Values of mean nearest-neighbour distance and minimum direct gap in crystals of space group P-6m2

For 8 crystals of space group P-6m2, the table reports the mean nearest-neighbour distance and minimum direct gap as calculated with r2SCAN in VASP. Unlike the other columns, the mean atomic mass follows directly from the formula, not from the calculations.

| crystal | mean nearest-neighbour distance (Å) | mean atomic mass (u) | minimum direct gap (eV) |
|---|---|---|---|
| SiC | 1.77 | 20 | 3.202 |
| LiO | 1.79 | 11 | 2.829 |
| Lu2ZrS2N2 | 2.41 | 76 | 1.595 |
| In3Br2Cl | 3.25 | 90 | 1.488 |
| AlGaIn2S6 | 2.44 | 52 | 0.772 |
| Cd2SeS | 2.79 | 84 | 0.709 |
| Ca4As2Se | 2.80 | 56 | 0.564 |
| MgSc2C2 | 2.20 | 28 | 0.364 |

The table shows a tendency for the mean nearest-neighbour distance to be larger when the mean atomic mass is higher. Compared with LiO, SiC has a higher mean atomic mass (20 u against 11 u) and still a mean nearest-neighbour distance that is smaller (1.77 Å against 1.79 Å). No crystal here exceeds In3Br2Cl in mean nearest-neighbour distance (3.25 Å), and none falls below SiC (1.77 Å).